# Table of distance to the site's neighbours, substitution energy and change in volume per atom for point defects in crystals that contain hafnium

We calculated the distance to the site's neighbours, substitution energy and change in volume per atom of 13 point defects in crystals that contain hafnium. The method was r2SCAN+D3(BJ). The program was VASP. The results are collected in the table below.

| crystal | crystal structure | defect | mean distance to neighbours (Å) | substitution energy (eV) | change in volume (%) |
|---|---|---|---|---|---|
| ZrHf3Se8 | P2/m | P-doped, cell of 24 atoms | 2.52 | 2.20 | -1.90 |
| Hf2TeSeS2 | Pm | Nb-doped, cell of 24 atoms | 2.66 | 2.09 | -1.62 |
| HfSn2SeS5 | P3m1 | P-doped, cell of 36 atoms | 2.61 | 1.98 | -0.44 |
| HfNbS4 | P-3m1 | Ta-doped, cell of 24 atoms | 2.46 | 1.97 | -2.04 |
| HfPtSe2S2 | Pm | Sb-doped, cell of 24 atoms | 2.94 | 1.69 | 0.57 |
| HfTeS | P3m1 | I-doped, cell of 27 atoms | 2.96 | 1.34 | 3.57 |
| ZrHf2Se4S2 | Cm | N-doped, cell of 27 atoms | 2.05 | 0.93 | -2.30 |
| HfSnSe3S | P3m1 | Te-doped, cell of 24 atoms | 2.87 | 0.77 | 3.42 |
| Hf2SeS3 | P3m1 | Lu-doped, cell of 24 atoms | 2.63 | 0.54 | -0.34 |
| HfS2 | CdI2 type | Er-doped, cell of 27 atoms | 2.66 | -0.01 | 0.11 |
| HfPtSe4 | P-3m1 | Sn-doped, cell of 24 atoms | 2.68 | -0.09 | 2.71 |
| ZrHf2SeS5 | P3m1 | Cl-doped, cell of 36 atoms | 2.64 | -0.46 | -0.80 |
| HfTiTe2Se2 | Pm | Cl-doped, cell of 24 atoms | 2.64 | -1.39 | -0.96 |

Now compare the distance to the site's neighbours with the change in volume per atom. Crystals with a larger distance to the site's neighbours mostly have a larger change in volume per atom as well. This is a tendency, not a strict rule. Be careful with this trend. For Nb-doped Hf2TeSeS2, the distance to the site's neighbours is 2.66 Å and the change in volume per atom is -1.62 %. For Lu-doped Hf2SeS3, the distance to the site's neighbours is 2.63 Å and the change in volume per atom is -0.34 %. Here the larger distance to the site's neighbours comes with a change in volume per atom that is smaller. Cl-doped HfTiTe2Se2 and P-doped HfSn2SeS5 give a further exception. Look first at the distance to the site's neighbours. Cl-doped HfTiTe2Se2 has 2.64 Å, and P-doped HfSn2SeS5 has 2.61 Å. Now look at the change in volume per atom. Cl-doped HfTiTe2Se2 has -0.96 %, and P-doped HfSn2SeS5 has -0.44 %. So the change in volume per atom of Cl-doped HfTiTe2Se2 is smaller, even though its distance to the site's neighbours is larger.

All defects here are neutral. Their energies assume that atoms are exchanged with the pure elements.